Calculations with Stillinger-Weber in LAMMPS 22 Jul 2025 yield the density and mean nearest-neighbour distance for 11 crystals that contain tellurium. These values make up the table. No calculation enters the mean atomic mass. It is derived from the formula of each crystal.

<table>
<tr><th>crystal</th><th>density (g/cm³)</th><th>mean atomic mass (u)</th><th>mean nearest-neighbour distance (Å)</th></tr>
<tr><td>Zn5Te4Se (I-4m2)</td><td>5.6</td><td>91.6</td><td>2.59</td></tr>
<tr><td>HgZnTe2 (R3m)</td><td>7.0</td><td>130.3</td><td>2.68</td></tr>
<tr><td>Cd10Te8SeS (Pm)</td><td>5.8</td><td>112.8</td><td>2.72</td></tr>
<tr><td>Zn2Cd2Te3S (Pm)</td><td>5.6</td><td>96.3</td><td>2.58</td></tr>
<tr><td>Zn4Te2SeS (Amm2)</td><td>5.2</td><td>78.5</td><td>2.47</td></tr>
<tr><td>ZnHg2Te3 (Cc)</td><td>7.4</td><td>141.6</td><td>2.70</td></tr>
<tr><td>Zn3CdTeSe3 (Cm)</td><td>5.5</td><td>84.1</td><td>2.52</td></tr>
<tr><td>CdHg4Te5 (R3m)</td><td>7.6</td><td>155.3</td><td>2.80</td></tr>
<tr><td>Zn3CdTe4 (P6_3mc)</td><td>5.7</td><td>102.4</td><td>2.66</td></tr>
<tr><td>ZnCd2Hg2Te5 (Imm2)</td><td>6.8</td><td>132.9</td><td>2.76</td></tr>
<tr><td>Cd2TeSe (P2)</td><td>6.2</td><td>107.8</td><td>2.75</td></tr>
</table>

Among these crystals, CdHg4Te5 reaches the highest density. The crystal with the lowest density is Zn4Te2SeS. The mean atomic mass and the density mostly rise together in this table. One exception is Cd10Te8SeS. Its mean atomic mass of 112.8 u exceeds the 107.8 u of Cd2TeSe, but its density (5.8 g/cm³) is lower than that of Cd2TeSe (6.2 g/cm³). Density is mean atomic mass over volume per atom. The atoms of Cd10Te8SeS are heavier than those of Cd2TeSe. The volume per atom of Cd10Te8SeS, at 32.33 Å³, exceeds that of Cd2TeSe, at 29.10 Å³, by a greater factor. Hence Cd10Te8SeS is the less dense of the two. A mean density of 7.2 g/cm³ holds for the 4 crystals that contain mercury. The rest have a mean of 5.7 g/cm³.